The minimum direct gap, ionisation energy and surface energy of 7 films with (010) faces that contain sulfur were calculated with LDA, using CP2K, and are collected in the table.

```
crystal,crystal structure,film,minimum direct gap (eV),ionisation energy (eV),surface energy (J/m²)
Ga2S3(010),Cc,12.6 Å,1.8,6.3,0.656
Zn3Hg2SeS4(010),Imm2,5.9 Å,1.1,5.4,0.534
Ge3TeSeS(010),Cm,9.9 Å,0.8,4.9,0.473
BiSbTe2S(010),Pm,14.7 Å,0.5,5.0,0.455
Ge2TeS(010),Cm,11.9 Å,0.8,4.9,0.431
SnPb2S3(010),Immm,8.8 Å,0.5,4.3,0.388
GeSnS2(010),Cm,7.8 Å,0.9,4.8,0.346
```

In most cases, the ionisation energy is higher where the surface energy is higher. Comparing Ge3TeSeS(010) with BiSbTe2S(010) gives a counterexample. The surface energy of Ge3TeSeS(010) (0.473 J/m²) exceeds that of BiSbTe2S(010) (0.455 J/m²), while the ionisation energy of Ge3TeSeS(010) (4.9 eV) is lower than that of BiSbTe2S(010) (5.0 eV). The lowest ionisation energy in the table is that of SnPb2S3(010) (4.3 eV), and the highest ionisation energy is that of Ga2S3(010) (6.3 eV).